The table below lists the minimum optical phonon frequency and maximum zone-centre phonon frequency without LO shift of 8 crystals of space group Cmmm, as I calculated them with SevenNet-l3i5 in SevenNet 0.13.0. No calculation was needed for the mean atomic mass, since the formula fixes it.

| crystal | mean atomic mass (u) | min. optical phonon at Γ (cm⁻¹) | max. phonon at Γ, no LO shift (cm⁻¹) |
|---|---|---|---|
| HfTi2Pb3Se9 | 107.10 | −86 | 279.6 |
| Ba3LaSi8 | 64.63 | 52 | 350.4 |
| Ca2OF2 | 26.83 | −75 | 556.0 |
| GaHgO2 | 75.58 | −28 | 645.9 |
| NbAsO4 | 38.64 | −266 | 670.5 |
| HfSnO4 | 60.20 | 115 | 737.6 |
| HfGeO4 | 52.52 | 136 | 757.6 |
| HfSiO4 | 45.10 | 162 | 802.5 |

As a rule, the maximum zone-centre phonon frequency without LO shift and the minimum optical phonon frequency rise together in this table, though not in every case. I note NbAsO4 and Ba3LaSi8 as one departure from the rule. The maximum zone-centre phonon frequency without LO shift of NbAsO4 (670.5 cm⁻¹) is higher than that of Ba3LaSi8 (350.4 cm⁻¹), and still its minimum optical phonon frequency, −266 cm⁻¹, is lower than 52 cm⁻¹. The maximum zone-centre phonon frequency without LO shift of HfSiO4, 802.5 cm⁻¹, is the highest in the table, and that of HfTi2Pb3Se9, 279.6 cm⁻¹, is the lowest. In the series HfSiO4 802.5 cm⁻¹, HfGeO4 757.6 cm⁻¹, HfSnO4 737.6 cm⁻¹, only one element changes, and the maximum zone-centre phonon frequency without LO shift decreases at every step. Where the table gives a phonon frequency below zero, the frequency is in fact imaginary. I take this to mean that the structure is not stable in this form.